The table below gives the density of states near the Fermi level, work function and surface energy of 11 films that contain vanadium. All values come from r2SCAN calculations carried out in VASP 6.6.1.

```
crystal,crystal structure,film,DOS within 0.2 eV of the Fermi level (states/eV per atom),work function (eV),surface energy (J/m²)
VO2(110),rutile,12.8 Å,0.291,5.74,0.38
HfVO4(010),Cmmm,13.2 Å,0.157,5.34,0.88
V5S4(101),I4/m,11.8 Å,0.630,3.79,1.62
NbVCO(11-20),R3m,7.6 Å,0.628,3.69,2.53
VNi2(100),Immm,3.7 Å,1.471,4.49,2.82
Ta6V7(10-11),R-3m,12.8 Å,1.044,4.05,2.86
V3Al2WC2(11-20),P3m1,5.8 Å,0.666,3.97,2.92
V8Au(100),I4/mmm,4.4 Å,1.114,3.71,3.04
V6Mo(11-20),R-3,5.6 Å,1.476,4.21,3.15
VW3(010),Cmmm,4.4 Å,1.214,4.69,3.35
V4W3(101),I4/mmm,9.1 Å,0.982,3.99,3.42
```

VO2(110) shows the largest work function in the table (5.74 eV), while NbVCO(11-20) shows the smallest (3.69 eV). In this table the work function and the surface energy show no clear relation. A mean work function of 4.92 eV characterizes the 3 crystals that contain oxygen, compared with 4.11 eV for the others.